Point defects in crystals that contain oxygen compared by maximum atomic spin moment and density of states near the Fermi level

Listed below are 9 point defects in crystals that contain oxygen with their maximum atomic spin moment and density of states near the Fermi level, each worked out in the unnamed plane-wave code with r2SCAN+rVV10. The structures used here come from an earlier relaxation with r2SCAN.

```
crystal,crystal structure,defect,max. spin moment of an atom (μB),DOS within 0.4 eV of the Fermi level (states/eV per atom)
Ba2RuPbO6,I4/m,"Pb-on-Ba antisite, cell of 30 atoms",1.82,0.14
Sr2FeCuSO3,P4/nmm,25% Y,3.59,0.18
Sr2Fe2Se2OF2,I4/mmm,"Fe vacancy, cell of 35 atoms",3.63,0.19
NbV3O8,Cmmm,"O interstitial, cell of 25 atoms",1.25,0.20
Ba2ZrRuO6,P4/mmm,"Sr-doped, cell of 40 atoms",1.17,0.20
Ba4LaRu3O12,C2/m,"Mn-doped, cell of 40 atoms",2.52,0.24
VCrO3,R3c,"Mn-doped, cell of 40 atoms",3.69,0.24
CaRuPb2O6,R-3,"Pb vacancy, cell of 29 atoms",1.17,0.26
CrAg2O2,P-3m1,"Ag-on-Cr antisite, cell of 35 atoms",2.32,0.27
```

Knowing the maximum atomic spin moment of a crystal here tells you little about its density of states near the Fermi level. The 4 crystals that contain ruthenium have a mean maximum atomic spin moment of 1.67 μB. The others average 2.90 μB.